### Effective electron mass and band gap of crystals that contain lithium

The table below lists the effective electron mass and band gap of 9 crystals that contain lithium, all of which I calculated with r2SCAN+D3(BJ) in GPAW. The structures used here had been relaxed beforehand with PBEsol, not with the method of the calculations themselves.

```
crystal               electron mass (mₑ)  band gap (eV)
LiMgAlF6 (P312)                    0.565           8.82
LiZnAlF6 (P312)                    0.581           6.59
Li2CO3 (C2/m)                      1.727           5.17
Na3LiC2O6 (Cm)                     0.665           4.62
Li2S (antifluorite)                0.394           3.86
Li8TeS3 (Pm-3m)                    0.394           2.97
Li2Te (antifluorite)               0.346           2.90
Li2ZnSnS4 (I-42m)                  0.290           2.29
LiGaTe2 (I-42d)                    0.507           2.04
```

I see a general tendency for the band gap to be larger in crystals whose effective electron mass is larger. The band gap of Li2CO3 is smaller than that of LiMgAlF6 (5.17 eV against 8.82 eV), even though Li2CO3 has the larger effective electron mass (1.727 mₑ against 0.565 mₑ). Taking only the 3 crystals that contain tellurium, I get a mean band gap of 2.64 eV. For the rest the mean is 5.22 eV.